Films with (010) faces that contain oxygen: calculated electron affinity, band gap and surface energy

For 16 films with (010) faces that contain oxygen we collect here the electron affinity, band gap and surface energy, obtained from calculations with r2SCAN in VASP.

| crystal | crystal structure | film | electron affinity (eV) | band gap (eV) | surface energy (J/m²) |
|---|---|---|---|---|---|
| CrIn2TeO8(010) | Cmmm | 6.9 Å | 6.687 | 0.308 | 0.6 |
| TiGeO4(010) | Cmmm | 9.8 Å | 6.605 | 1.171 | 1.3 |
| V2CdO6(010) | C2/m | 5.4 Å | 4.921 | 2.964 | 0.5 |
| Al4CO4(010) | Cmc2_1 | 8.6 Å | 4.855 | 0.856 | 2.7 |
| ZnCdO2(010) | Cm | 8.5 Å | 4.844 | 1.097 | 1.0 |
| MgCd3O4(010) | Amm2 | 8.6 Å | 4.369 | 1.050 | 0.9 |
| SiO2(010) | Cc | 8.7 Å | 4.343 | 2.364 | 2.0 |
| NaMoO3F(010) | P2_1/m | 3.7 Å | 4.206 | 4.168 | 0.4 |
| NbAlO4(010) | Pbcn | 11.3 Å | 3.942 | 3.159 | 1.2 |
| ScIn2Cu3O6(010) | C2/m | 4.9 Å | 3.651 | 0.921 | 1.1 |
| ThTi2O6(010) | C2/m | 3.8 Å | 3.457 | 3.809 | 0.9 |
| MgSc2GeO6(010) | P2_1/c | 5.3 Å | 2.680 | 3.904 | 1.5 |
| LaTaO4(010) | P2/c | 11.3 Å | 2.626 | 4.410 | 0.7 |
| ZrHfO4(010) | Pmmn | 3.6 Å | 2.253 | 4.169 | 1.1 |
| LaCO(010) | C2/m | 5.9 Å | 1.316 | 3.146 | 0.9 |
| NaHO(010) | P2_1/m | 8.4 Å | 1.187 | 3.266 | 0.5 |

The electron affinity spans a range from 1.187 eV for NaHO(010) to 6.687 eV for CrIn2TeO8(010). The band gap and the electron affinity broadly run against each other: where the band gap is larger, the electron affinity is usually smaller. A counterexample is provided by V2CdO6(010) and ScIn2Cu3O6(010). With a band gap of 2.964 eV, V2CdO6(010) lies above ScIn2Cu3O6(010) at 0.921 eV, but its electron affinity, at 4.921 eV, is larger than the 3.651 eV found for ScIn2Cu3O6(010). For NaMoO3F(010) and LaCO(010), the band gap values are 4.168 eV and 3.146 eV, respectively, so NaMoO3F(010) has the larger band gap. Its electron affinity of 4.206 eV is nevertheless larger than the 1.316 eV of LaCO(010), which again goes against the tendency. With a band gap of 3.159 eV for NbAlO4(010) and 3.146 eV for LaCO(010), the two crystals are close in this respect, but their electron affinity values of 3.942 eV and 1.316 eV are clearly apart.